Calculations with r2SCAN in VASP 6.6.1 were carried out for 18 crystals that contain nitrogen. The table gives the resulting density of states near the Fermi level and density. Unlike the other columns, the mean atomic mass is derived from the formula alone and was not calculated.

```json
[
  {"crystal": "AlGa3SbN3 (Pmm2)", "DOS within 0.2 eV of the Fermi level (states/eV per atom)": 0.163, "density (g/cm³)": 5.2, "mean atomic mass (u)": 50.0},
  {"crystal": "MgVN2 (P6_3/mmc)", "DOS within 0.2 eV of the Fermi level (states/eV per atom)": 0.179, "density (g/cm³)": 4.7, "mean atomic mass (u)": 25.8},
  {"crystal": "Zr4HfC2N3 (I4/mmm)", "DOS within 0.2 eV of the Fermi level (states/eV per atom)": 0.248, "density (g/cm³)": 8.2, "mean atomic mass (u)": 60.9},
  {"crystal": "Zr2Hf2NbN5 (I4/mmm)", "DOS within 0.2 eV of the Fermi level (states/eV per atom)": 0.289, "density (g/cm³)": 10.1, "mean atomic mass (u)": 70.2},
  {"crystal": "Ga3As2N5 (I-4m2)", "DOS within 0.2 eV of the Fermi level (states/eV per atom)": 0.307, "density (g/cm³)": 5.5, "mean atomic mass (u)": 42.9},
  {"crystal": "Ta2V3CN4 (P3m1)", "DOS within 0.2 eV of the Fermi level (states/eV per atom)": 0.345, "density (g/cm³)": 10.0, "mean atomic mass (u)": 58.3},
  {"crystal": "HfTi4CN4 (R3m)", "DOS within 0.2 eV of the Fermi level (states/eV per atom)": 0.370, "density (g/cm³)": 7.2, "mean atomic mass (u)": 43.8},
  {"crystal": "TaWN2 (Pmm2)", "DOS within 0.2 eV of the Fermi level (states/eV per atom)": 0.378, "density (g/cm³)": 15.5, "mean atomic mass (u)": 98.2},
  {"crystal": "Hf3Ti3N4 (R32)", "DOS within 0.2 eV of the Fermi level (states/eV per atom)": 0.393, "density (g/cm³)": 9.8, "mean atomic mass (u)": 73.5},
  {"crystal": "ZrHfTi2N4 (P4/mmm)", "DOS within 0.2 eV of the Fermi level (states/eV per atom)": 0.403, "density (g/cm³)": 8.1, "mean atomic mass (u)": 52.7},
  {"crystal": "HfTi3N4 (Pm-3m)", "DOS within 0.2 eV of the Fermi level (states/eV per atom)": 0.417, "density (g/cm³)": 7.7, "mean atomic mass (u)": 47.3},
  {"crystal": "Ti2MoCN2 (I4mm)", "DOS within 0.2 eV of the Fermi level (states/eV per atom)": 0.424, "density (g/cm³)": 6.5, "mean atomic mass (u)": 38.6},
  {"crystal": "ZrTiN (Pmn2_1)", "DOS within 0.2 eV of the Fermi level (states/eV per atom)": 0.456, "density (g/cm³)": 5.9, "mean atomic mass (u)": 51.0},
  {"crystal": "BaN2 (C2/c)", "DOS within 0.2 eV of the Fermi level (states/eV per atom)": 0.485, "density (g/cm³)": 5.0, "mean atomic mass (u)": 55.1},
  {"crystal": "W3Mo2N5 (Cm)", "DOS within 0.2 eV of the Fermi level (states/eV per atom)": 0.496, "density (g/cm³)": 13.2, "mean atomic mass (u)": 81.3},
  {"crystal": "TaMo2N3 (P-3m1)", "DOS within 0.2 eV of the Fermi level (states/eV per atom)": 0.550, "density (g/cm³)": 11.1, "mean atomic mass (u)": 69.1},
  {"crystal": "TiTaN2 (P3m1)", "DOS within 0.2 eV of the Fermi level (states/eV per atom)": 0.688, "density (g/cm³)": 8.5, "mean atomic mass (u)": 64.2},
  {"crystal": "W4N3 (I4/mmm)", "DOS within 0.2 eV of the Fermi level (states/eV per atom)": 0.690, "density (g/cm³)": 16.5, "mean atomic mass (u)": 111.1}
]
```

Of the crystals in the table, W4N3 has the highest density at 16.5 g/cm³, and MgVN2 the lowest at 4.7 g/cm³. Crystals with a higher density tend to have a higher mean atomic mass as well, although the relation is not strict. One departure from the trend concerns HfTi4CN4 and BaN2. With a density of 7.2 g/cm³, HfTi4CN4 lies above BaN2 at 5.0 g/cm³, but its mean atomic mass, 43.8 u, is lower than that of BaN2, 55.1 u. Density is the mean atomic mass divided by the volume per atom. The volume per atom of BaN2 is 18.4 Å³, against 10.1 Å³ for HfTi4CN4, and this difference outweighs the greater atomic mass of BaN2. The comparison of Ti2MoCN2 with AlGa3SbN3 gives a further counterexample. Here Ti2MoCN2 has the higher density (6.5 g/cm³ versus 5.2 g/cm³), and its mean atomic mass, at 38.6 u, is nevertheless lower than the value of 50.0 u for AlGa3SbN3. The atoms of AlGa3SbN3 occupy more room than those of Ti2MoCN2 (15.8 Å³ against 9.9 Å³ per atom). This accounts for the lower density of AlGa3SbN3, even though its atoms are heavier. The mean density is 15.1 g/cm³ for the 3 crystals that contain tungsten and 7.6 g/cm³ for all other crystals in the table.